# Computed electron affinity and ionisation energy for films with (001) faces

This table covers 15 films with (001) faces. For each it gives electron affinity and ionisation energy, as calculated with HSE06@PBE using GPAW. Before these calculations, all crystal structures had been relaxed with PBEsol.

```
crystal         crystal structure                     film  electron affinity (eV)  ionisation energy (eV)
AlHO2(001)                   Pa-3                   11.9 Å                     2.3                     8.3
CaSe(001)               rock salt                    8.8 Å                     2.0                     5.3
Ta3N5(001)                   Cmcm                   10.2 Å                     3.0                     5.4
ZrO2(001)                P4_2/mnm                    4.9 Å                     1.5                     5.9
SrS(001)                rock salt                   14.9 Å                     1.8                     5.3
PbS(001)                rock salt                   14.7 Å                     3.4                     4.5
Si(001)                      C2/m          7.9 Å, H-capped                     3.6                     5.4
LiI(001)                        –  15 Å, Li at the surface                     1.4                     6.6
SiO2(001)                    C2/c                    3.4 Å                     3.1                     9.7
GaCl2(001)                   Pnna                   14.2 Å                     2.9                     7.7
ZnWO4(001)                   P2/c                    9.9 Å                     4.3                     9.1
HfO2(001)                P4_2/mnm                    4.8 Å                     1.9                     6.0
Te3Se2O10(001)                  –   9 Å, Se at the surface                     3.4                     7.2
ZnO(001)                rock salt                   17.1 Å                     4.0                     6.5
ZrS2(001)                  P2_1/c                   12.4 Å                     3.9                     5.9
```

The electron affinity ranges from 1.4 eV for LiI(001) to 4.3 eV for ZnWO4(001). Sorting these crystals by electron affinity gives no clear order in ionisation energy.